Using the unnamed code with r2SCAN+rVV10, the band gap, formation energy and mean nearest-neighbour distance of 10 crystals that contain gallium were calculated, and they are listed in the following table.

| crystal | structure | band gap (eV) | formation energy (eV/atom) | mean nearest-neighbour distance (Å) |
|---|---|---|---|---|
| Ga5Sb3P2 | R3m | 0.0 | -0.244 | 2.4682 |
| Ga2In3As3P2 | R3m | 0.3 | -0.354 | 2.4876 |
| Ga2TeSe2 | R3m | 0.0 | -0.400 | 2.6204 |
| AlGa6N7 | C2/m | 1.6 | -0.433 | 2.0737 |
| Ga5As3P2 | R3m | 1.4 | -0.461 | 2.3886 |
| Al3GaP2N2 | P3m1 | 0.0 | -0.644 | 2.0600 |
| GaSe | P-6m2 | 1.4 | -0.677 | 2.4447 |
| Y3GaInN5 | R3m | 1.6 | -1.225 | 2.3384 |
| Y2ScGaN4 | R3m | 0.9 | -1.560 | 2.2937 |
| GaBiO3 | R3c | 3.5 | -1.728 | 1.9998 |

The mean nearest-neighbour distance ranges from 1.9998 Å for GaBiO3 to 2.6204 Å for Ga2TeSe2. Crystals with a higher formation energy mostly have a larger mean nearest-neighbour distance as well. AlGa6N7 and GaSe break the pattern. The formation energy is -0.433 eV/atom for AlGa6N7 and -0.677 eV/atom for GaSe, yet the mean nearest-neighbour distance of AlGa6N7, 2.0737 Å, is smaller than the 2.4447 Å of GaSe.